Crystals that contain silicon, with calculated mean nearest-neighbour distance and minimum direct gap

Calculations with PBE+D3 in CP2K 2026.2 gave the mean nearest-neighbour distance and minimum direct gap of 11 crystals that contain silicon, which are collected in the table. Mean atomic masses follow from the formulas alone and are not part of the computed results.

| crystal | structure | mean nearest-neighbour distance (Å) | minimum direct gap (eV) | mean atomic mass (u) |
|---|---|---|---|---|
| SiO2 | Fddd | 1.6192 | 6.8 | 20 |
| SiGeO4 | Pc | 1.6578 | 4.6 | 27 |
| Al2SiO5 | P-1 | 1.7273 | 5.7 | 20 |
| Si3Ge3N8 | P-6 | 1.7717 | 3.1 | 30 |
| SiO2 | rutile | 1.7727 | 5.1 | 20 |
| Al2SiO5 | C2/c | 1.7904 | 5.7 | 20 |
| MgSiN2 | I-42d | 1.8457 | 3.9 | 20 |
| SiC | R3m | 1.8861 | 3.2 | 20 |
| SiS2 | C2 | 2.1432 | 2.2 | 31 |
| SiSnS4 | P2 | 2.2244 | 1.5 | 46 |
| SiSn | R-3m | 2.4907 | 0.5 | 73 |

The data indicate that a smaller mean nearest-neighbour distance is usually found alongside a larger minimum direct gap. Compared with SiGeO4, Al2SiO5 (C2/c) has a larger minimum direct gap, 5.7 eV against 4.6 eV. Its mean nearest-neighbour distance, however, is larger: 1.7904 Å against 1.6578 Å. The mean nearest-neighbour distance ranges from 1.6192 Å for SiO2 (Fddd) to 2.4907 Å for SiSn.